Reading a table of mean nearest-neighbour distance and work function for sheets that contain niobium

We calculated the mean nearest-neighbour distance and work function of 8 sheets that contain niobium with r2SCAN, running the calculations in the unnamed code. The table gathers the results.

| crystal | mean nearest-neighbour distance (Å) | work function (eV) |
|---|---|---|
| NbWTe4 | 2.745 | 5.07 |
| NbWS4 | 2.422 | 6.07 |
| NbTeSe | 2.669 | 5.30 |
| NbSn3S8 | 2.529 | 5.91 |
| NbV2Mo3S12 | 2.376 | 6.15 |
| TaNbW2S8 | 2.424 | 6.04 |
| TaNbS4 | 2.466 | 6.15 |
| Nb2W2MoS10 | 2.416 | 5.99 |

As a rough rule, crystals with a larger work function tend to have a smaller mean nearest-neighbour distance. Not every pair follows this rule. TaNbS4 has a larger work function than Nb2W2MoS10 (6.15 eV against 5.99 eV), yet its mean nearest-neighbour distance is larger: 2.466 Å against 2.416 Å.